Here we compare minimum optical phonon frequency and band gap for 8 crystals of space group I4_1/amd. The values come from calculations with PBEsol, run in VASP.

| crystal | min. optical phonon at Γ (cm⁻¹) | band gap (eV) |
|---|---|---|
| LiAg | 112.82 | 0.00 |
| Si2Sn | 68.04 | 0.00 |
| BaLi4N2 | 57.03 | 0.69 |
| Pb | 18.15 | 0.00 |
| HfSiSe4 | -41.20 | 0.67 |
| Li3GaN2 | -121.65 | 1.72 |
| SiGeO4 | -133.49 | 2.14 |
| Cu2PbO2 | -184.40 | 0.67 |

As a rule, a larger band gap goes with a lower minimum optical phonon frequency. Some crystals may not follow it. Not every crystal fits. Li3GaN2 has a larger band gap than Cu2PbO2 (1.72 eV against 0.67 eV), but a higher minimum optical phonon frequency (-121.65 cm⁻¹ against -184.40 cm⁻¹).

Read negative values in the table as imaginary frequencies. When one appears, the structure cannot be stable in this arrangement.